### Crystals that contain ruthenium, calculated density and shear modulus

The density and shear modulus given here for 9 crystals that contain ruthenium were calculated, with PET-OMat-S as the method and UPET 0.3.1 as the code.

```
crystal	structure	density (g/cm³)	shear modulus (GPa)
RuRe	P3m1	16.554	158.1
Co6PdRu	Pmm2	9.750	94.9
Cu3Ru	Pmmm	9.695	53.9
NiRuGe2	Pmn2_1	8.758	68.8
Ni2IrRuSi4	Pm	8.204	75.8
CaRu4Sb12	Im-3	7.632	38.9
Al4Co2AgRu	I4/mmm	6.852	80.7
CoNiRu2Si8	R3m	5.321	38.5
CoNiPdRuSi8	R3m	5.306	35.0
```

Of all entries, RuRe has the highest density (16.554 g/cm³), while CoNiPdRuSi8 has the lowest (5.306 g/cm³). In most cases, the crystal with the higher density also has the higher shear modulus.

An example that does not fit is Cu3Ru, whose density (9.695 g/cm³) is higher than that of Al4Co2AgRu (6.852 g/cm³), although its shear modulus (53.9 GPa) is lower than that of Al4Co2AgRu (80.7 GPa). Splitting the table helps here: 3 crystals contain silicon, with a mean density of 6.277 g/cm³, while the other crystals average 9.873 g/cm³.